Here are 10 crystals of space group P4/mmm that contain phosphorus with their densities, calculated with PBE using VASP 6.6.1. The mean atomic mass in the table is not a calculated result. It follows directly from the formula.

| crystal | mean atomic mass (u) | density (g/cm³) |
|---|---|---|
| Al3Sb2P | 59 | 4.877 |
| GaCuP | 55 | 4.828 |
| Lu2Si3P | 78 | 3.902 |
| SbP | 76 | 5.415 |
| Ge2SnP2 | 65 | 4.599 |
| AlB2P3 | 24 | 2.493 |
| AlBSb3P2 | 66 | 5.020 |
| ReP2 | 83 | 8.458 |
| Ge2P | 59 | 4.462 |
| CsNaP2 | 54 | 3.120 |

In terms of density, the range runs from 2.493 g/cm³ for AlB2P3 up to 8.458 g/cm³ for ReP2. There is a tendency for a higher mean atomic mass to come with a higher density.

Lu2Si3P and Al3Sb2P go the other way. The mean atomic mass is 78 u for Lu2Si3P and 59 u for Al3Sb2P, so higher for Lu2Si3P, but the density of Lu2Si3P is lower, 3.902 g/cm³ against 4.877 g/cm³. Because density is mean atomic mass over volume per atom, the larger volume per atom of Lu2Si3P (33.0 Å³, against 20.2 Å³ for Al3Sb2P) outweighs its heavier atoms. That is why Lu2Si3P is the less dense one.